Below are the maximum atomic spin moment and maximum gap near the Fermi level of 8 point defects in crystals that contain chlorine, all calculated in GPAW 26.7.0 at the LDA level.

```
crystal    crystal structure                                                               defect  max. spin moment of an atom (μB)  max. gap near the Fermi level (eV)
CsCl                    Cmmm  Cl vacancy, −3% biaxial strain in the (110) plane, cell of 31 atoms                               0.0                                4.24
Cs2ICl                  R-3m                                         Cs vacancy, cell of 27 atoms                               0.1                                3.99
BaCaCl2F2               P4mm                                                              12.5% S                               0.4                                3.74
CaLi6Cl8               Fm-3m                                           Pb-doped, cell of 30 atoms                               0.2                                3.01
Cs2TeCl6               Fm-3m                                           Mo-doped, cell of 36 atoms                               1.5                                0.99
CsICl2                  R-3m                                    Cl interstitial, cell of 33 atoms                               0.2                                0.68
CrClO                      –                                  Cl vacancy, sheet, cell of 23 atoms                               2.9                                0.52
LiAgCl2             I4_1/amd                                           Ni-doped, cell of 32 atoms                               0.8                                0.34
```

Where the maximum gap near the Fermi level is larger, the maximum atomic spin moment tends to be smaller. The trend fails for BaCaCl2F2 with 12.5% S against the Cl interstitial in CsICl2. With the larger maximum gap near the Fermi level (3.74 eV against 0.68 eV), BaCaCl2F2 with 12.5% S has the larger maximum atomic spin moment (0.4 μB against 0.2 μB). The maximum gap near the Fermi level is largest for the Cl vacancy in CsCl, at 4.24 eV, and smallest for Ni-doped LiAgCl2, at 0.34 eV.